Calculated change in volume per atom and distance to the site's neighbours of point defects in crystals that contain oxygen

Below are the change in volume per atom and distance to the site's neighbours of 16 point defects in crystals that contain oxygen. All values come from calculations with MACE-MPA-0 in MACE.

```
crystal     crystal structure                                            defect  change in volume (%)  mean distance to neighbours (Å)
Al2Ga2SnO8               C2/m                                           12.5% P                 10.48                           2.6055
WMoO6                    P4mm  8.33% P, +1.5% biaxial strain in the (001) plane                  8.45                           2.3042
BaZrO3       cubic perovskite                                           8.33% P                  6.80                           2.4803
LuBO3                    R-3c                                            25% Zn                  6.35                           1.8530
Ga4GeO8                  C2/m                                          12.5% Pb                  6.20                           2.2111
MgO2                     Pa-3                         Y-doped, cell of 48 atoms                  1.97                           2.2704
ZrO2                     C2/m                                           8.33% Y                  1.95                           2.2856
AlGaCu2O4               P-3m1                        Ge-doped, cell of 32 atoms                  1.43                           1.9653
MnO2                   P4_2nm                         H-doped, cell of 36 atoms                  0.87                           1.9369
ZnO                 rock salt                                             25% H                  0.78                           2.1729
Mg3ZnO4                  C2/m                                           6.25% N                  0.46                           2.0988
TiO2                     Pbcn                                          12.5% Ga                  0.46                           2.0194
CrGaO3                    R3c                                          12.5% Ge                  0.42                           1.9598
WO3                    P4/nmm                        Ti-doped, cell of 32 atoms                 -0.10                           1.9252
BaWO4                  I4_1/a                        Mo-doped, cell of 24 atoms                 -0.12                           1.8038
IrRu3O8                  Pmmm                        Cr-doped, cell of 24 atoms                 -0.92                           2.0088
```

Where the distance to the site's neighbours is larger, the change in volume per atom is usually larger too. An exception is Mg3ZnO4 with 6.25% N against LuBO3 with 25% Zn: Mg3ZnO4 with 6.25% N has the larger distance to the site's neighbours of the two (2.0988 Å against 1.8530 Å), yet its change in volume per atom of 0.46 % is smaller than that of LuBO3 with 25% Zn (6.35 %). At 10.48 %, the change in volume per atom of Al2Ga2SnO8 with 12.5% P is the largest in the set. That of Cr-doped IrRu3O8, -0.92 %, is the smallest.